Calculated maximum zone-centre phonon frequency without LO shift, lattice parameter a and shear modulus of crystals of space group Pm-3m that contain nitrogen

Listed below are the maximum zone-centre phonon frequency without LO shift, lattice parameter a and shear modulus of 10 crystals of space group Pm-3m that contain nitrogen, as calculated with PET-OMat-S using UPET.

| crystal | max. phonon at Γ, no LO shift (cm⁻¹) | a (Å) | shear modulus (GPa) |
|---|---|---|---|
| ZnCd3N | 335.0 | 4.6380 | 10.10 |
| Mg4N | 392.1 | 4.4105 | 38.47 |
| La3InN | 285.9 | 5.1415 | 40.56 |
| Mg3ZnN | 488.0 | 4.2842 | 49.55 |
| Sc3MoN | 435.2 | 4.3970 | 54.89 |
| Mg3H3N | 1002.3 | 4.2203 | 66.32 |
| TiCr3N4 | 523.8 | 4.1586 | 117.08 |
| Mn4N | 613.3 | 3.7470 | 121.66 |
| ZrHf3N4 | 496.6 | 4.5491 | 133.79 |
| V4C3N | 655.1 | 4.1527 | 196.44 |

Where the shear modulus is higher, the maximum zone-centre phonon frequency without LO shift is mostly higher too. One deviation from the trend is found when ZrHf3N4 is compared with Mg3H3N: with a higher shear modulus (133.79 GPa against 66.32 GPa), ZrHf3N4 nevertheless has a maximum zone-centre phonon frequency without LO shift that is lower (496.6 cm⁻¹ against 1002.3 cm⁻¹). The highest shear modulus in the table is found for V4C3N, at 196.44 GPa, and the lowest for ZnCd3N, at 10.10 GPa.